The Debye temperature, Poisson's ratio, electronic permittivity and Young's modulus of crystals of space group Pmm2

With PBEsol in VASP, the Debye temperature, Poisson's ratio, electronic permittivity and Young's modulus were calculated for 11 crystals of space group Pmm2, and the table collects the results.

| crystal | elastic Debye temperature (K) | Poisson's ratio | electronic relative permittivity | Young's modulus (GPa) |
|---|---|---|---|---|
| YScIn2N4 | 542 | 0.266 | 9.3 | 253 |
| BaSrZrTiO6 | 541 | 0.256 | 5.5 | 215 |
| Li2TaNbO6 | 530 | 0.288 | 4.7 | 181 |
| BaSrZr2O6 | 519 | 0.270 | 4.8 | 214 |
| BaZr2PbO6 | 433 | 0.286 | 5.5 | 185 |
| MgZn5S6 | 348 | 0.322 | 5.7 | 80 |
| BeCdSeS | 303 | 0.316 | 6.5 | 77 |
| NaZn2TlF6 | 303 | 0.341 | 2.8 | 73 |
| MgZn5Se6 | 267 | 0.319 | 6.9 | 68 |
| Mg3CdTeSeS2 | 231 | 0.362 | 5.3 | 41 |
| MgZn5Te6 | 214 | 0.308 | 8.5 | 55 |

Where the Young's modulus is higher, the Poisson's ratio is mostly lower. A counterexample is MgZn5S6, whose Young's modulus of 80 GPa is higher than the 55 GPa of MgZn5Te6, while its Poisson's ratio, 0.322, is higher than the 0.308 found for MgZn5Te6.